Results for films with (100) faces that contain sulfur: mean nearest-neighbour distance and surface energy

The following table holds 16 films with (100) faces that contain sulfur together with their mean nearest-neighbour distance and surface energy, all calculated by me with PET-OMat-S in UPET 0.3.1.

\begin{tabular}{lrrrr}
\hline
crystal & crystal structure & film & mean nearest-neighbour distance (Å) & surface energy (J/m²) \\
\hline
Pb2SeS(100) & Pmmn & 6.5 Å & 2.92 & 0.533 \\
Cd3SeS2(100) & Imm2 & 8.4 Å & 2.53 & 0.309 \\
ZrSO(100) & P4/nmm & 3.6 Å & 2.27 & 0.290 \\
Nb2S5(100) & C2 & 19.5 Å & 2.29 & 0.111 \\
Ge4Se5S3(100) & C2 & 15.3 Å & 2.31 & 0.285 \\
CuAgAs2S2(100) & Pmn2\_1 & 5.8 Å & 2.27 & 0.265 \\
CoMo2S4(100) & C2/m & 5.5 Å & 2.20 & 2.290 \\
BaZrS3(100) & Pnma & 3.5 Å & 2.59 & 0.770 \\
ZnCd2SeS2(100) & I-4m2 & 8.1 Å & 2.45 & 0.301 \\
CeBiS2O(100) & P4/nmm & 4.0 Å & 2.43 & 0.295 \\
Pb6SeS5(100) & C2/m & 18.9 Å & 2.88 & 0.379 \\
Zn6TeSe3S2(100) & C2 & 11.9 Å & 2.39 & 0.352 \\
Ti4CS(100) & I-4m2 & 6.7 Å & 2.12 & 1.099 \\
PbSnS2(100) & C2/m & 8.2 Å & 2.68 & 0.168 \\
Mn2HgS3(100) & Imm2 & 4.1 Å & 2.37 & 0.318 \\
Li3PS4(100) & I-42m & 14.0 Å & 2.18 & 0.444 \\
\hline
\end{tabular}

The surface energy ranges from 0.111 J/m² for Nb2S5(100) up to 2.290 J/m² for CoMo2S4(100). I looked for a connection between the surface energy and the mean nearest-neighbour distance but see none that is clear.